### Table: distance to the site's neighbours, maximum gap near the Fermi level and maximum atomic spin moment of point defects in crystals that contain oxygen

Calculated distance to the site's neighbours, maximum gap near the Fermi level and maximum atomic spin moment for 16 point defects in crystals that contain oxygen are tabulated here. Method: PBEsol, program: VASP 6.6.1.

| crystal | crystal structure | defect | mean distance to neighbours (Å) | max. gap near the Fermi level (eV) | max. spin moment of an atom (μB) |
|---|---|---|---|---|---|
| Na2NiO2 | Immm | 25% Al, −0.5% biaxial strain in the (100) plane | 1.8332 | 0.27 | 0.611 |
| ZrGeO4 | I4_1/a | Ga-doped, cell of 24 atoms | 1.8597 | 3.90 | 0.096 |
| Ni2SiO4 | spinel | 25% Ga | 1.8694 | 0.38 | 1.514 |
| AlGaO3 | P2_1 | 8.33% N | 1.8852 | 2.36 | 0.535 |
| TiGeO4 | Cmmm | 25% N | 1.9765 | 0.31 | 0.563 |
| GeO2 | I4_1/amd | Ag-doped, cell of 30 atoms | 2.0219 | 1.08 | 0.332 |
| SiGe3O8 | C2 | In-doped, cell of 24 atoms | 2.0279 | 3.37 | 0.203 |
| Ba2MgWO6 | Fm-3m | Cu-doped, cell of 40 atoms | 2.1034 | 1.48 | 0.606 |
| Mg5ZnO6 | C2/m | 20% Cu | 2.1265 | 1.53 | 0.570 |
| MgH2O2 | – | Li-doped, sheet, cell of 35 atoms | 2.1415 | 3.23 | 0.092 |
| AlAgO2 | P6_3/mmc | 12.5% Hg, +1% biaxial strain in the (0001) plane | 2.1673 | 0.56 | 0.200 |
| ZnN2O6 | Pa-3 | In-doped, cell of 36 atoms | 2.1908 | 3.20 | 0.067 |
| Mg2GeSnO6 | R3 | Bi-doped, cell of 40 atoms | 2.2124 | 1.39 | 0.167 |
| LuAlO3 | R3c | 25% Cd | 2.2197 | 3.80 | 0.098 |
| Li3NbO4 | I-43m | N-doped, cell of 32 atoms | 2.2769 | 2.80 | 0.438 |
| Zr3HfO8 | P-4m2 | 8.33% La | 2.3570 | 4.07 | 0.067 |

Where the maximum gap near the Fermi level is larger, the maximum atomic spin moment is smaller in most cases. The comparison between AlGaO3 with 8.33% N and AlAgO2 with 12.5% Hg breaks the pattern. The maximum gap near the Fermi level is 2.36 eV for AlGaO3 with 8.33% N and 0.56 eV for AlAgO2 with 12.5% Hg, but the maximum atomic spin moment of AlGaO3 with 8.33% N, 0.535 μB, is larger than the 0.200 μB found for AlAgO2 with 12.5% Hg. A further exception: N-doped Li3NbO4 has the larger maximum gap near the Fermi level (2.80 eV against 1.39 eV), yet its maximum atomic spin moment is larger than that of Bi-doped Mg2GeSnO6 (0.438 μB against 0.167 μB).